**Calculated ionisation energy, minimum direct gap and electron affinity of films with (110) faces that contain chlorine**

Calculated ionisation energy, minimum direct gap and electron affinity are tabulated for 6 films with (110) faces that contain chlorine. Calculations were done with PBE in VASP 6.6.1. Structures were relaxed beforehand with PBEsol, not with the method used here.

```
crystal            crystal structure                    film  ionisation energy (eV)  minimum direct gap (eV)  electron affinity (eV)
BaSrBiCl(110)                 P4/mmm                  13.2 Å                    3.23                    0.277                     2.9
CuCl(110)                zinc blende                  16.9 Å                    5.37                    1.433                     3.9
CsCl(110)                  rock salt                  14.6 Å                    5.50                    4.316                     1.2
CaCl2(110)                  fluorite                   7.0 Å                    5.98                    4.289                     1.7
NaLiCl2(110)                  P4/mmm                  10.7 Å                    6.74                    5.377                     1.4
Li3Al3Cl2F10(110)                  –  9 Å, Cl at the surface                    8.16                    5.380                     2.8
```

Li3Al3Cl2F10(110) has the highest ionisation energy in the table, at 8.16 eV. BaSrBiCl(110) has the lowest, at 3.23 eV. A larger minimum direct gap mostly goes with a higher ionisation energy here. Compare CsCl(110) (minimum direct gap 4.316 eV, ionisation energy 5.50 eV) with CaCl2(110) (minimum direct gap 4.289 eV, ionisation energy 5.98 eV). CsCl(110) has the larger minimum direct gap, yet the lower ionisation energy.